Below are 6 films with (0001) faces. For each, maximum atomic spin moment, density of states near the Fermi level and work function were computed with PBEsol+SOC in VASP 6.6.1. The geometries come from an earlier relaxation with PBEsol.

| crystal | crystal structure | film | max. spin moment of an atom (μB) | DOS within 0.2 eV of the Fermi level (states/eV per atom) | work function (eV) |
|---|---|---|---|---|---|
| FeCoNi(0001) | – | 12 Å, Fe at the surface | 2.3 | 1.5 | 5.26 |
| CoNiPt(0001) | – | 12 Å, Pt at the surface | 1.8 | 1.1 | 5.32 |
| CoNi2(0001) | – | 12 Å, Ni at the surface | 1.7 | 1.3 | 5.01 |
| Co(0001) | hcp | 6.0 Å | 1.6 | 1.1 | 5.14 |
| Co3Ir2(0001) | – | 10 Å, Ir at the surface | 1.6 | 1.1 | 5.47 |
| CoNiCu(0001) | – | 12 Å, Cu at the surface | 1.6 | 1.0 | 5.06 |

Where the maximum atomic spin moment is larger, the density of states near the Fermi level is mostly higher too. Compare CoNiPt(0001) with CoNi2(0001). The maximum atomic spin moment is 1.8 μB for CoNiPt(0001) and 1.7 μB for CoNi2(0001). The density of states near the Fermi level is 1.1 states/eV per atom and 1.3 states/eV per atom. So CoNiPt(0001) has the larger maximum atomic spin moment and yet the lower density of states near the Fermi level.